# Hydrogen interstitials: maximum atomic spin moment and density of states near the Fermi level

The table below holds maximum atomic spin moment and density of states near the Fermi level for 6 hydrogen interstitials. All values were calculated with PBE+D3(BJ) using VASP 6.6.1.

| crystal | crystal structure | defect | max. spin moment of an atom (μB) | DOS within 0.4 eV of the Fermi level (states/eV per atom) |
|---|---|---|---|---|
| TiCl3 | R-3 | H interstitial, cell of 33 atoms | 0.818 | 0.5 |
| VTeSe | P-6m2 | H interstitial, cell of 25 atoms | 0.768 | 0.6 |
| VMoSe2S2 | P3m1 | H interstitial, cell of 25 atoms | 0.674 | 0.2 |
| VMoTe2S2 | P3m1 | H interstitial, cell of 25 atoms | 0.553 | 0.3 |
| VWS4 | P-6m2 | H interstitial, cell of 25 atoms | 0.118 | 0.3 |
| TiVI6 | P-31m | H interstitial, cell of 25 atoms | 2.124 | 0.6 |

3 crystals contain sulfur. Their mean density of states near the Fermi level is 0.3 states/eV per atom, against 0.6 states/eV per atom for the rest. In most rows a larger maximum atomic spin moment goes with a higher density of states near the Fermi level. Counterexample: maximum atomic spin moment of the H interstitial in VMoSe2S2 is larger than that of the H interstitial in VWS4 (0.674 μB, 0.118 μB), yet the density of states near the Fermi level of the H interstitial in VMoSe2S2 is lower (0.2 states/eV per atom, 0.3 states/eV per atom).